## Table of elastic constant C11, elastic constant C12 and longitudinal speed of sound for crystals of three elements

The table lists the elastic constant C11, elastic constant C12 and longitudinal speed of sound of 11 crystals of three elements. All values were calculated with PET-OMat-S in UPET.

| crystal | structure | C11 (GPa) | C12 (GPa) | longitudinal speed of sound (km/s) |
|---|---|---|---|---|
| NbRu3Si2 | P4/mmm | 385.98 | 127.23 | 6.2 |
| Nb4V2C3 | P-3m1 | 381.79 | 126.54 | 6.4 |
| CoCuPt2 | R3m | 358.49 | 146.65 | 4.5 |
| Zr2Hf2N3 | R3m | 353.77 | 117.89 | 5.6 |
| TiNbCo6 | P4/mmm | 277.31 | 160.37 | 6.2 |
| Ni3Ag4Ir | R3m | 245.17 | 119.56 | 4.3 |
| Hf6AlSn | Pm-3 | 194.36 | 61.78 | 3.8 |
| ZrNiGe2 | P4/nmm | 179.94 | 71.82 | 5.1 |
| Ni6SiTe2 | I4mm | 179.55 | 63.16 | 4.6 |
| Mn3CuAg2 | P3m1 | 129.17 | 52.90 | 4.0 |
| Cu2AuSn3 | P-3m1 | 100.92 | 63.36 | 3.5 |

In this table, the longitudinal speed of sound tends to be higher where the elastic constant C11 is higher. Compare CoCuPt2 with TiNbCo6. The elastic constant C11 of CoCuPt2 is higher, at 358.49 GPa versus 277.31 GPa. Its longitudinal speed of sound, at 4.5 km/s versus 6.2 km/s, is lower all the same.